The distance to the site's neighbours, maximum atomic spin moment and maximum gap near the Fermi level of point defects in crystals that contain germanium

The following table gathers calculated distance to the site's neighbours, maximum atomic spin moment and maximum gap near the Fermi level for 6 point defects in crystals that contain germanium. The calculations were performed in Quantum ESPRESSO 7.5 at the PBEsol level.

```
crystal,crystal structure,defect,mean distance to neighbours (Å),max. spin moment of an atom (μB),max. gap near the Fermi level (eV)
ZnCdSiGeO6,R3,"Ga-doped, cell of 40 atoms",1.9782,0.077,2.336
GeO2,P4_12_12,25% Ga,1.8383,0.187,3.270
Si3Ge3N8,R-3m,3.12% C,1.9318,0.275,1.675
Ge3N4,I-43d,"C-doped, cell of 28 atoms",1.9018,0.406,0.760
Sc2SiGeO7,Cm,4.76% N,1.7273,0.495,2.781
Si3GeO8,P-4,"N-doped, cell of 24 atoms",1.7093,0.519,3.245
```

There is a general tendency for the maximum atomic spin moment to be smaller in those crystals whose distance to the site's neighbours is larger. Compare Si3Ge3N8 with 3.12% C with GeO2 with 25% Ga: the distance to the site's neighbours is larger for Si3Ge3N8 with 3.12% C (1.9318 Å, against 1.8383 Å), whereas the maximum atomic spin moment is larger (0.275 μB, against 0.187 μB). The distance to the site's neighbours ranges from 1.7093 Å for N-doped Si3GeO8 to 1.9782 Å for Ga-doped ZnCdSiGeO6.